We run PBE calculations in Quantum ESPRESSO 7.5 on 10 crystals of two elements and collect their band gaps in the table below. We don't relax the structures in these runs. That step uses LDA, a different method, and happens first. One column is not a calculated result: the mean atomic mass, which we read off the formula.

```
crystal            mean atomic mass (u)  band gap (eV)
MnFe2 (CdI2 type)                 55.54           0.00
Cu5Mo (R-3c)                      68.95           0.00
LaY (WC type)                    113.91           0.00
LaSe (rock salt)                 108.94           0.00
Nb2S5 (Pmmn)                      49.44           0.00
Nb2O5 (I4/mmm)                    37.97           1.09
AlP (zinc blende)                 28.98           1.55
ZnS (P6_3mc)                      48.72           2.39
La2O3 (P-3m1)                     65.16           3.89
Al2O3 (R-3c)                      20.39           6.42
```

If we compare any two crystals, the one with the larger band gap most often has the lower mean atomic mass. Take La2O3 and Nb2O5. The band gap of La2O3 is larger, 3.89 eV against 1.09 eV, but its mean atomic mass, 65.16 u, is higher than that of Nb2O5, 37.97 u.